# Table of mean nearest-neighbour distance and surface energy for films with (110) faces

In the following table, 14 films with (110) faces are compared by their mean nearest-neighbour distance and surface energy, as calculated with PET-OMat-S in UPET.

```
crystal        crystal structure    film  mean nearest-neighbour distance (Å)  surface energy (J/m²)
AlCo(110)              CsCl type   6.0 Å                               2.4398                   2.10
TiTaC2(110)               P4/mmm  11.0 Å                               2.1435                   1.37
Ti2CN(110)                P4/mmm   8.5 Å                               2.0842                   1.27
TaW3(110)                  Fm-3m   9.0 Å                               2.6977                   3.06
GdC2(110)                 I4/mmm  10.4 Å                               1.6999                   0.54
MnCo3(110)                  Pmmm   8.1 Å                               2.4167                   2.19
CuPt(110)                 P4/mmm   9.8 Å                               2.6426                   1.75
NiCu(110)                   C2/m   9.6 Å                               2.4214                   2.21
In2Au(110)          antifluorite   6.9 Å                               2.8741                   0.50
Fe2NiRu(110)              P4/mmm   4.2 Å                               2.4245                   2.06
GaP(110)             zinc blende   9.6 Å                               2.3635                   0.75
Ag4TeSe5(110)               I4/m   6.2 Å                               2.6908                   0.34
CdS(110)             zinc blende  10.4 Å                               2.5230                   0.36
Al4In(110)                I4/mmm   8.5 Å                               2.8911                   0.60
```

Among these crystals, TaW3(110) shows the highest surface energy (3.06 J/m²), while Ag4TeSe5(110) shows the lowest (0.34 J/m²). Within this set, the surface energy does not follow the mean nearest-neighbour distance in any recognizable way. In terms of mean nearest-neighbour distance, TaW3(110) (2.6977 Å) and Ag4TeSe5(110) (2.6908 Å) are almost indistinguishable. Their surface energy, however, is 3.06 J/m² and 0.34 J/m² respectively.